# Gap between filled and empty levels and maximum atomic spin moment for a set of copper interstitials

The entries in the table are the gap between filled and empty levels and maximum atomic spin moment of 6 copper interstitials, computed with r2SCAN in VASP. These calculations start from structures relaxed with PBEsol, not with the method used for the properties themselves.

```
crystal	crystal structure	defect	gap between filled and empty levels (eV)	max. spin moment of an atom (μB)
CeO2	fluorite	Cu interstitial, cell of 25 atoms	0.03	0.2
ZrHfO4	P-4m2	Cu interstitial, cell of 25 atoms	0.00	0.2
SiO2	P4_12_12	Cu interstitial, cell of 25 atoms	0.15	0.3
Li3VO4	Pmn2_1	Cu interstitial, cell of 33 atoms	0.00	0.4
CsHF2	I4/mcm	Cu interstitial, cell of 33 atoms	1.67	0.6
MgCo2S4	spinel	Cu interstitial, cell of 29 atoms	0.00	0.8
```

For these crystals, the gap between filled and empty levels and the maximum atomic spin moment appear to be unrelated.